**Crystals of space group P6_3/mmc that contain carbon: elastic constant C11, maximum zone-centre phonon frequency without LO shift, shear modulus and elastic constant C12**

We calculated the elastic constant C11, maximum zone-centre phonon frequency without LO shift, shear modulus and elastic constant C12 of 10 crystals of space group P6_3/mmc that contain carbon. The method was MACE-MPA-0, and the program was MACE.

<table>
<tr><th>crystal</th><th>C11 (GPa)</th><th>max. phonon at Γ, no LO shift (cm⁻¹)</th><th>shear modulus (GPa)</th><th>C12 (GPa)</th></tr>
<tr><td>LaC6</td><td>530.4</td><td>1174</td><td>72.51</td><td>41.90</td></tr>
<tr><td>Ta3VC2</td><td>398.9</td><td>647</td><td>80.38</td><td>230.25</td></tr>
<tr><td>Hf2RuC</td><td>271.0</td><td>457</td><td>73.74</td><td>100.46</td></tr>
<tr><td>Nb2RuC</td><td>340.9</td><td>541</td><td>68.66</td><td>157.41</td></tr>
<tr><td>Ti2Al3C4</td><td>427.4</td><td>835</td><td>127.28</td><td>182.49</td></tr>
<tr><td>TaC</td><td>348.2</td><td>524</td><td>67.85</td><td>307.84</td></tr>
<tr><td>TiC</td><td>260.1</td><td>604</td><td>95.22</td><td>173.81</td></tr>
<tr><td>Hf2AlC</td><td>267.2</td><td>461</td><td>94.75</td><td>81.01</td></tr>
<tr><td>Zr2RuC</td><td>239.9</td><td>484</td><td>57.21</td><td>97.83</td></tr>
<tr><td>Ti2RuC</td><td>313.4</td><td>520</td><td>48.05</td><td>136.33</td></tr>
</table>

The maximum zone-centre phonon frequency without LO shift is highest for LaC6 (1174 cm⁻¹) and lowest for Hf2RuC (457 cm⁻¹). In most cases, a crystal with a higher elastic constant C11 also has a higher maximum zone-centre phonon frequency without LO shift. This is a tendency, not a law. Compare Ti2RuC and TiC: elastic constant C11 313.4 GPa and 260.1 GPa, maximum zone-centre phonon frequency without LO shift 520 cm⁻¹ and 604 cm⁻¹. Here the crystal with the higher elastic constant C11 has the lower maximum zone-centre phonon frequency without LO shift, against the trend. In the series Ti2RuC 520 cm⁻¹, Zr2RuC 484 cm⁻¹, Hf2RuC 457 cm⁻¹, one element moves down its group. The maximum zone-centre phonon frequency without LO shift falls at each step. The maximum zone-centre phonon frequency without LO shift averages 500 cm⁻¹ over the 4 crystals that contain ruthenium. Over the other crystals it averages 708 cm⁻¹.